### Outward shift of the neighbours and maximum shift of a host atom of chlorine vacancies in crystals that contain chlorine

Let's start with the table. It has 15 chlorine vacancies in crystals that contain chlorine, and the outward shift of the neighbours and maximum shift of a host atom for each come from calculations with MACE-MPA-0 in MACE 0.3.16.

```
crystal      crystal structure                                                                                                     defect  mean outward shift of neighbours (Å)  max. shift of a host atom (Å)
BaHfCCl                    R3m                                                                               Cl vacancy, cell of 27 atoms                                 0.000                          0.038
La5Pb3Cl              P6_3/mcm                                                                               Cl vacancy, cell of 35 atoms                                -0.042                          0.052
Mg2PCl                    P3m1                                                                               Cl vacancy, cell of 35 atoms                                 0.089                          0.105
Ca3PCl3                  Pm-3m                                                                               Cl vacancy, cell of 27 atoms                                 0.118                          0.118
PbCl2                 fluorite                                                                               Cl vacancy, cell of 23 atoms                                 0.111                          0.170
BaCl2                     Pnma                                                                Cl vacancy (12-fold site), cell of 23 atoms                                -0.061                          0.201
Li6MgCl8                 Fm-3m                                                                 Cl vacancy (6-fold site), cell of 29 atoms                                 0.194                          0.209
Cs2Rb2BrCl3               Pmm2  Cl vacancy (next to 2 Br, 4 Cl, 4 Cs and 4 Rb), +0.8% biaxial strain in the (100) plane, cell of 31 atoms                                -0.030                          0.216
CdCl2                        –                                                                        Cl vacancy, sheet, cell of 35 atoms                                 0.253                          0.275
Cd2HgCl6                     –                                                         Cl vacancy (next to 3 Cd), sheet, cell of 26 atoms                                 0.273                          0.289
Cs2LiYCl6                Fm-3m                                                                               Cl vacancy, cell of 29 atoms                                 0.153                          0.291
Rb3Mn2Cl7               I4/mmm                                                                 Cl vacancy (site 2 of 3), cell of 23 atoms                                 0.322                          0.322
Mg2CdPI2Cl              P4/mmm                                                                               Cl vacancy, cell of 27 atoms                                 0.369                          0.369
NaAg3Br2Cl2               P4mm                                                       Cl vacancy (next to 2 Ag and 4 Na), cell of 31 atoms                                 0.146                          0.398
NaMnCl3                    R-3                                                                               Cl vacancy, cell of 29 atoms                                 0.363                          0.555
```

Among these crystals, the Cl vacancy in Mg2CdPI2Cl has the largest outward shift of the neighbours, 0.369 Å, while the Cl vacancy in BaCl2 has the smallest, -0.061 Å. So maximum shift of a host atom and outward shift of the neighbours tend to rise together, and a larger maximum shift of a host atom generally means a larger outward shift of the neighbours. If you compare the Cl vacancy in Cs2Rb2BrCl3 with the Cl vacancy in Ca3PCl3, it goes against the trend. The Cl vacancy in Cs2Rb2BrCl3 has the larger maximum shift of a host atom (0.216 Å against 0.118 Å), and still its outward shift of the neighbours (-0.030 Å) is smaller than that of the Cl vacancy in Ca3PCl3 (0.118 Å). Take the 3 crystals that contain cadmium. Their mean outward shift of the neighbours is 0.298 Å. For the remaining crystals it's 0.114 Å.